Crystals that contain silver, with calculated Poisson's ratio and longitudinal speed of sound

The data cover 7 crystals that contain silver. Their Poisson's ratio and longitudinal speed of sound were computed in Quantum ESPRESSO 7.5 at the PBE level.

| crystal | structure | Poisson's ratio | longitudinal speed of sound (km/s) |
|---|---|---|---|
| AgBiO2 | Pmc2_1 | 0.37 | 2.7 |
| AgAu | P4/mmm | 0.39 | 3.3 |
| K2InAgCl6 | Fm-3m | 0.39 | 3.5 |
| LiAgF2 | P3m1 | 0.36 | 3.7 |
| K2AlAgCl6 | Fm-3m | 0.35 | 3.9 |
| LiAgO | P4/mmm | 0.31 | 4.5 |
| Al2CuAgS4 | I-4 | 0.33 | 5.5 |

Crystals with a higher Poisson's ratio mostly have a lower longitudinal speed of sound. This is a tendency, and exceptions occur. K2InAgCl6 and AgBiO2 go against this tendency. K2InAgCl6 has the higher Poisson's ratio of the two (0.39 against 0.37). Yet its longitudinal speed of sound is higher (3.5 km/s against 2.7 km/s).